Elastic constant C33, transverse speed of sound and elastic constant C44 of crystals of space group P6_3/mmc

This section reports the elastic constant C33, transverse speed of sound and elastic constant C44 of 15 crystals of space group P6_3/mmc. The values were computed at the PET-OMAD-S level using UPET.

```json
[
  {"crystal": "Ti3Al3C5", "C33 (GPa)": 357.1, "transverse speed of sound (km/s)": 6.004, "C44 (GPa)": 165.2},
  {"crystal": "Sc2Ge", "C33 (GPa)": 164.1, "transverse speed of sound (km/s)": 3.013, "C44 (GPa)": 51.9},
  {"crystal": "Li3N", "C33 (GPa)": 191.0, "transverse speed of sound (km/s)": 5.464, "C44 (GPa)": 48.1},
  {"crystal": "CaGa2P2", "C33 (GPa)": 117.0, "transverse speed of sound (km/s)": 3.425, "C44 (GPa)": 44.0},
  {"crystal": "KNbS2", "C33 (GPa)": 160.2, "transverse speed of sound (km/s)": 3.108, "C44 (GPa)": 44.0},
  {"crystal": "Ag", "C33 (GPa)": 187.5, "transverse speed of sound (km/s)": 2.031, "C44 (GPa)": 38.2},
  {"crystal": "ScInS2", "C33 (GPa)": 111.3, "transverse speed of sound (km/s)": 2.661, "C44 (GPa)": 28.3},
  {"crystal": "SrAl2Bi2", "C33 (GPa)": 58.7, "transverse speed of sound (km/s)": 1.987, "C44 (GPa)": 26.4},
  {"crystal": "SrAuSb", "C33 (GPa)": 60.3, "transverse speed of sound (km/s)": 1.931, "C44 (GPa)": 24.7},
  {"crystal": "Au", "C33 (GPa)": 194.8, "transverse speed of sound (km/s)": 1.061, "C44 (GPa)": 18.0},
  {"crystal": "Ag3As", "C33 (GPa)": 158.7, "transverse speed of sound (km/s)": 1.169, "C44 (GPa)": 9.5},
  {"crystal": "Na3Sb", "C33 (GPa)": 45.7, "transverse speed of sound (km/s)": 2.159, "C44 (GPa)": 8.9},
  {"crystal": "Al3Sn", "C33 (GPa)": 90.7, "transverse speed of sound (km/s)": 1.344, "C44 (GPa)": 4.9},
  {"crystal": "KNa2", "C33 (GPa)": 8.7, "transverse speed of sound (km/s)": 1.274, "C44 (GPa)": 1.4},
  {"crystal": "BaNa2", "C33 (GPa)": 10.5, "transverse speed of sound (km/s)": 0.828, "C44 (GPa)": 1.2}
]
```

The elastic constant C44 ranges from 1.2 GPa for BaNa2 to 165.2 GPa for Ti3Al3C5. A higher transverse speed of sound usually goes together with a higher elastic constant C44 in this table. The tendency does not hold for Na3Sb and SrAuSb. Of the two, Na3Sb has the higher transverse speed of sound, at 2.159 km/s compared with 1.931 km/s. Its elastic constant C44, however, is lower: 8.9 GPa compared with 24.7 GPa. Al3Sn and Au form a second exception. Al3Sn has the higher transverse speed of sound of the two, at 1.344 km/s against 1.061 km/s. Its elastic constant C44, however, is lower than that of Au, at 4.9 GPa against 18.0 GPa. The 3 crystals that contain aluminium have a mean elastic constant C44 of 65.5 GPa. For the others, the mean is 26.5 GPa.